## Log entry: mean nearest-neighbour distance and elastic constant C11 of crystals that contain hafnium

The table below lists mean nearest-neighbour distance and elastic constant C11 for 8 crystals that contain hafnium, all calculated with optB88-vdW in CP2K.

```
crystal                    mean nearest-neighbour distance (Å)  C11 (GPa)
HfTaC2 (P4/mmm)                                         2.2668     553.18
HfC (rock salt)                                         2.3211     513.79
HfPbO3 (cubic perovskite)                               2.2391     324.65
HfPdSn (half-Heusler)                                   2.7654     178.51
HfTiS4 (P-3m1)                                          2.4946     147.25
HfS2 (P6_3mc)                                           2.5489     145.42
Hf3Te5Se (R3)                                           2.8097      88.18
Cs2HfI6 (Fm-3m)                                         3.1467      19.32
```

Elastic constant C11 and mean nearest-neighbour distance tend to move in opposite directions here: where the elastic constant C11 is higher, the mean nearest-neighbour distance is mostly smaller. Compare HfTaC2 with HfPbO3: elastic constant C11 is 553.18 GPa and 324.65 GPa, mean nearest-neighbour distance is 2.2668 Å and 2.2391 Å. So HfTaC2 has the higher elastic constant C11 but the larger mean nearest-neighbour distance. The mean nearest-neighbour distance runs from 2.2391 Å for HfPbO3 up to 3.1467 Å for Cs2HfI6.